# Calculated ionisation energy, electron affinity and band gap of sheets that contain oxygen

Here we look at 8 sheets that contain oxygen. Their ionisation energy, electron affinity and band gap were calculated with r2SCAN, using VASP, and are collected in the table. These calculations start from structures that had already been relaxed with PBE+D3(BJ).

```
crystal           form  ionisation energy (eV)  electron affinity (eV)  band gap (eV)
NiO2          2 layers                    8.62                    7.26            1.4
TaVO5     single layer                    9.01                    6.82            2.2
PtO2          5 layers                    7.31                    5.67            1.6
VClO          2 layers                    5.58                    5.43            0.1
WO2           4 layers                    6.46                    5.28            1.2
PbO           2 layers                    4.91                    2.14            2.8
ZrP2H2O6      2 layers                    6.88                    1.99            4.9
Mg2H2O3       3 layers                    4.02                    0.53            3.5
```

The highest ionisation energy in the table is that of TaVO5, at 9.01 eV. At the other end stands Mg2H2O3, with 4.02 eV. On the whole, a larger electron affinity goes with a higher ionisation energy in this table. Not every pair follows this. Although VClO has a larger electron affinity than ZrP2H2O6 (5.43 eV against 1.99 eV), its ionisation energy is lower (5.58 eV against 6.88 eV).